Below are calculated effective hole mass and volume per atom for 12 crystals of three elements. The method throughout is LDA, and the code is CP2K. The mean atomic mass column is taken from the formula, not from any of the runs.

```
crystal   structure  hole mass (mₑ)  volume per atom (Å³)  mean atomic mass (u)
GaInSe2       P-3m1           0.115                  26.0                  85.6
ZnHgS2       P6_3mc           0.136                  21.5                  82.5
MgZn3Se4        R3m           0.253                  22.8                  67.0
Al2SbAs       P-4m2           0.199                  25.2                  62.7
GeSnS2           Pm           0.244                  20.8                  63.9
Al5BiSb4        R3m           0.161                  28.8                  83.1
Zn6Te5Se      P-4m2           0.187                  26.4                  92.4
Al3Sb2As       P3m1           0.199                  26.3                  66.6
Al5As2P3      I-4m2           0.299                  20.9                  37.8
NaAgCl2       P-3m1           1.206                  20.1                  50.4
ZrSnO3         P4mm           0.481                  13.9                  51.6
Al2GaAs3       P3m1           0.170                  22.3                  58.1
```

Crystals with a larger effective hole mass tend to have a lower mean atomic mass, though this is a tendency and not a strict rule. For MgZn3Se4 and Al2GaAs3 the rule breaks down. The effective hole mass is 0.253 mₑ for MgZn3Se4 and 0.170 mₑ for Al2GaAs3, while the mean atomic mass is 67.0 u for MgZn3Se4 and 58.1 u for Al2GaAs3, so the mean atomic mass of MgZn3Se4 is higher. No crystal in the table has an effective hole mass above that of NaAgCl2 (1.206 mₑ) or below that of GaInSe2 (0.115 mₑ).